Listed are 8 crystals that contain germanium and their minimum direct gaps. The calculations used DD-r2SCANH and were carried out in the unnamed code. The structures were relaxed with a different method, HSE06, before these calculations. Unlike the other columns, the mean atomic mass needs no calculation. The formula fixes it.

| crystal | mean atomic mass (u) | minimum direct gap (eV) |
|---|---|---|
| GeO2 (Pbcn) | 35 | 5.3 |
| ZnGeS3 (R-3) | 47 | 2.3 |
| Ti4PdPt3Ge4 (P-43m) | 98 | 1.3 |
| ZnGeO3 (R-3) | 37 | 5.8 |
| Zr4PdPt3Ge4 (P-43m) | 112 | 1.3 |
| InAgGeSe4 (I-4) | 87 | 2.1 |
| Cd2Ge2AsP3 (C2) | 67 | 1.4 |
| Hf4PdPt3Ge4 (P-43m) | 141 | 1.2 |

Where the minimum direct gap is larger, the mean atomic mass is mostly lower. Not every crystal fits. ZnGeO3 has the larger minimum direct gap (5.8 eV, against 5.3 eV for GeO2) but the higher mean atomic mass (37 u, against 35 u). Crystals that contain palladium, 3 in all, average 1.3 eV in minimum direct gap, against 3.4 eV for the rest. ZnGeO3 has the largest minimum direct gap in the table, 5.8 eV. The smallest minimum direct gap belongs to Hf4PdPt3Ge4, at 1.2 eV.